### Calculated mean nearest-neighbour distance and minimum direct gap of crystals of three elements

The table below lists mean nearest-neighbour distance and minimum direct gap for 10 crystals of three elements. All values were calculated with r2SCAN+D3(BJ) in the unnamed plane-wave code.

| crystal | structure | mean nearest-neighbour distance (Å) | minimum direct gap (eV) |
|---|---|---|---|
| CSO | R3m | 1.29 | 5.25 |
| ThGeO4 | I4_1/amd | 1.85 | 4.90 |
| PaRbF6 | Cmme | 2.27 | 4.62 |
| In2Ge2O7 | C2/m | 1.81 | 2.81 |
| MgZnO2 | Pmc2_1 | 1.96 | 2.70 |
| H8C13S | P2/c | 1.18 | 2.65 |
| Al2AsP | P-4m2 | 2.39 | 1.80 |
| BiTeF | P6_3mc | 2.69 | 1.68 |
| Al2SbP | R3m | 2.44 | 0.93 |
| Lu2GeTe | I-42d | 2.77 | 0.65 |

In this set, the mean nearest-neighbour distance spans 1.18 Å (H8C13S) to 2.77 Å (Lu2GeTe). Crystals with a larger mean nearest-neighbour distance tend to have a smaller minimum direct gap. Compare ThGeO4 and H8C13S: the mean nearest-neighbour distance is larger for ThGeO4 (1.85 Å against 1.18 Å), while the minimum direct gap of ThGeO4 is larger (4.90 eV against 2.65 eV).